This table summarizes calculated values of defect formation energy and density of states near the Fermi level for 9 gallium vacancies. Each value comes from PBEsol, as implemented in VASP.

| crystal | crystal structure | defect | defect formation energy (eV) | DOS within 0.4 eV of the Fermi level (states/eV per atom) |
|---|---|---|---|---|
| Ga2Cu | P4/mmm | Ga vacancy, cell of 23 atoms | 1.208 | 0.3 |
| Ga2FeTe4 | P-42m | Ga vacancy, cell of 27 atoms | 1.389 | 0.6 |
| NaGa4 | I4/mmm | Ga vacancy (4-fold site), cell of 24 atoms | 1.053 | 0.3 |
| LiGaAg2 | Heusler | Ga vacancy, cell of 31 atoms | 1.527 | 0.3 |
| Ga5Sb4As | R3m | Ga vacancy (site 1 of 5), cell of 29 atoms | 1.890 | 0.2 |
| GaInSbP | R3m | Ga vacancy, cell of 27 atoms | 0.575 | 0.2 |
| AlGa7Au4 | Amm2 | Ga vacancy (site 2 of 5), cell of 23 atoms | 1.221 | 0.4 |
| Li3Ga2Ag3 | P-6m2 | Ga vacancy (site 1 of 2), cell of 23 atoms | 0.807 | 0.3 |
| SrAl2Ga2 | Imm2 | Ga vacancy (5-fold site), cell of 24 atoms | 1.286 | 0.3 |

The highest defect formation energy in the table belongs to the Ga vacancy in Ga5Sb4As (1.890 eV), and the lowest to the Ga vacancy in GaInSbP (0.575 eV). For these crystals, the density of states near the Fermi level and the defect formation energy appear to vary independently of one another.